## Calculated values of minimum optical phonon frequency, bulk modulus, mean nearest-neighbour distance and formation energy for crystals of space group Pm

Using PET-OMat-S in UPET, we calculate the minimum optical phonon frequency, bulk modulus, mean nearest-neighbour distance and formation energy for each of 12 crystals of space group Pm. The table shows the values.

```
crystal	min. optical phonon at Γ (cm⁻¹)	bulk modulus (GPa)	mean nearest-neighbour distance (Å)	formation energy (eV/atom)
CsBaSb4	35.9	18.5	3.1812	-0.49
AlGa5Sb6	43.5	46.6	2.6908	-0.14
PdPt3Ge4	44.1	137.3	2.5125	-0.47
NiOs3Sb3As5	54.4	130.1	2.5128	-0.10
Ti4CoPt3Si8	60.3	134.6	2.4325	-0.50
CoCuAu2Pd2	63.3	146.0	2.6278	0.05
Ce2Br3Cl3	65.6	26.5	2.9757	-2.24
Co10NiPt5	74.1	164.5	2.5022	-0.06
PdIr3Ge4	75.7	159.7	2.4971	-0.37
Zr2PtWSi4	89.6	151.9	2.5328	-0.54
NiRu3Si3Ge	117.0	192.2	2.4078	-0.46
V3Co4NiSi4	121.1	195.0	2.3187	-0.52
```

CoCuAu2Pd2 has the highest formation energy in the table, 0.05 eV/atom, and Ce2Br3Cl3 has the lowest formation energy, -2.24 eV/atom. Sorting by minimum optical phonon frequency leaves the formation energy without a clear pattern.